We calculated the surface energy, minimum direct gap and ionisation energy of 15 films that contain indium with r2SCAN, using VASP. The results are summarized in the table.

| crystal | crystal structure | film | surface energy (J/m²) | minimum direct gap (eV) | ionisation energy (eV) |
|---|---|---|---|---|---|
| GaInF6(11-20) | R-3 | 7.8 Å | 0.88 | 4.242 | 10.10 |
| Al2GaIn2P5(11-20) | R3m | 4.0 Å | 0.66 | 2.511 | 5.96 |
| Ga2InP3(110) | Cmc2_1 | 7.7 Å | 0.71 | 2.235 | 5.75 |
| AlInP2(11-20) | R3m | 8.0 Å | 0.79 | 1.983 | 5.73 |
| Ga2In3As5(100) | Imm2 | 4.2 Å | 0.49 | 1.847 | 5.42 |
| InP(11-20) | wurtzite | 6.3 Å | 0.70 | 1.828 | 5.70 |
| GaIn2Sb2As(11-20) | P3m1 | 4.4 Å | 0.40 | 1.696 | 5.12 |
| Al2In3As5(11-20) | R3m | 8.4 Å | 0.61 | 1.542 | 5.35 |
| YScInN3(110) | I4mm | 7.0 Å | 1.03 | 1.191 | 3.79 |
| Sc4InN5(010) | Immm | 9.0 Å | 1.25 | 1.182 | 4.00 |
| AlGaInP3(010) | Cm | 5.9 Å | 0.93 | 1.113 | 5.70 |
| GaIn2SbAs2(010) | Imm2 | 6.4 Å | 0.62 | 0.955 | 4.69 |
| In3SbAsP(010) | Imm2 | 6.6 Å | 0.57 | 0.892 | 4.88 |
| In5Sb2AsP2(010) | Cm | 6.5 Å | 0.57 | 0.835 | 5.09 |
| Sc2AlIn3N6(010) | C2/m | 9.6 Å | 2.02 | 0.634 | 4.04 |

In most cases, a crystal whose ionisation energy is higher also has a larger minimum direct gap. One exception is In5Sb2AsP2(010). Its ionisation energy of 5.09 eV is higher than the 3.79 eV of YScInN3(110), but its minimum direct gap, 0.835 eV, is smaller than that of YScInN3(110), 1.191 eV.

AlGaInP3(010) and GaIn2Sb2As(11-20) likewise depart from the pattern. The ionisation energy is higher for AlGaInP3(010) (5.70 eV) than for GaIn2Sb2As(11-20) (5.12 eV), whereas the minimum direct gap is smaller for AlGaInP3(010) (1.113 eV) than for GaIn2Sb2As(11-20) (1.696 eV). The largest minimum direct gap in the table belongs to GaInF6(11-20), at 4.242 eV, and the smallest to Sc2AlIn3N6(010), at 0.634 eV.